The table below lists the energy above the bulk, layer spacing and minimum direct gap of 18 sheets that contain oxygen. I calculated all values with rVV10 in the unnamed code.

```
crystal	form	energy above the bulk (J/m²)	layer spacing (Å)	minimum direct gap (eV)
AuHO2	5 layers	0.5	3.3630	1.33
AgNO2	3 layers	0.6	3.4369	1.29
PbSeO3	2 layers	1.0	4.2191	3.09
V2MoO8	2 layers	0.5	4.3940	1.13
MgH2O2	2 layers	0.6	4.6884	3.39
MgGeSn2O4	2 layers	0.5	4.7705	1.72
PbO	3 layers	0.5	5.0521	2.02
PdPtTe4O10	2 layers	0.9	5.0744	0.48
SnPb5O6	2 layers	0.5	5.0833	1.71
SnPb3O4	3 layers	0.6	5.0902	0.91
MgMn2O8	3 layers	0.3	5.7352	1.59
HfW2O8	2 layers	0.6	5.9030	3.76
SnO	3 layers	0.4	5.9354	2.31
Tl2O	4 layers	0.4	6.3671	0.83
ZnWO4	2 layers	0.4	6.3684	3.39
TiGeO3	2 layers	0.3	6.3933	1.96
MoO3	2 layers	0.4	7.1043	2.64
Al2Si4O11	2 layers	0.3	9.3350	4.01
```

In this table Al2Si4O11 has the largest layer spacing, 9.3350 Å, and AuHO2 the smallest, 3.3630 Å. Crystals with a higher energy above the bulk mostly have a smaller layer spacing. Not every pair follows this. For PdPtTe4O10 the energy above the bulk is 0.9 J/m² and for AuHO2 it is 0.5 J/m², so PdPtTe4O10 has the higher energy above the bulk, yet the layer spacing of PdPtTe4O10, 5.0744 Å, is larger than that of AuHO2, 3.3630 Å.